Let us work through a set of 10 crystals that contain calcium. Their band gaps were calculated with FLEUR MaX-R8.1 at the LDA level and are listed below. A relaxation with r2SCAN provided the crystal structures for these calculations. The mean atomic mass listed here follows from the formula and does not depend on the calculations.

| crystal | structure | band gap (eV) | mean atomic mass (u) |
|---|---|---|---|
| CaF2 | Pnnm | 6.5 | 26.0 |
| CaAl2C2 | P2/m | 0.0 | 23.6 |
| CaMnO3 | Pnma | 0.2 | 28.6 |
| CaSi2 | fluorite | 0.0 | 32.1 |
| CaSnBi2 | P4/mmm | 0.0 | 144.2 |
| CaSe | rock salt | 1.9 | 59.5 |
| CaZn2As2 | P-3m1 | 0.3 | 64.1 |
| SrCaTe2 | P4/mmm | 1.5 | 95.7 |
| Ca2AgSb | Heusler | 0.0 | 77.4 |
| Ca2Cu2AsP | P-6m2 | 0.0 | 52.2 |

There is no obvious tendency linking band gap and mean atomic mass among these crystals.

The band gaps here come from LDA, which usually gives values smaller than measured.